The 8 crystals that contain magnesium in the table below are compared by their band gap and effective electron mass, which were computed with GPAW at the PW91 level. The geometries were not relaxed as part of these calculations, but had been relaxed beforehand with PBE.

| crystal | structure | band gap (eV) | electron mass (mₑ) |
|---|---|---|---|
| MgCO3 | R-3c | 5.0 | 1.311 |
| MgPb2Br6 | P-3m1 | 2.7 | 0.555 |
| Mg4Al6SO12 | I-43m | 4.1 | 0.393 |
| BaSr2MgGe2O8 | P-3m1 | 3.8 | 0.385 |
| BaSr2MgSn2O8 | P-3m1 | 2.2 | 0.360 |
| MgCdSn2O6 | R3 | 1.6 | 0.222 |
| Mg2Zn3Hg3S8 | P3m1 | 0.4 | 0.107 |
| MgZn2Hg3S6 | P3m1 | 0.3 | 0.065 |

In most cases, the crystals with a larger effective electron mass are also the ones whose band gap is larger, so the two properties tend to rise together. One exception can be seen when comparing MgPb2Br6 with Mg4Al6SO12. Although MgPb2Br6 has the larger effective electron mass (0.555 mₑ against 0.393 mₑ), its band gap of 2.7 eV is smaller than that of Mg4Al6SO12, which is 4.1 eV. The effective electron mass ranges from 0.065 mₑ for MgZn2Hg3S6, which has the smallest effective electron mass, up to 1.311 mₑ for MgCO3, which has the largest effective electron mass.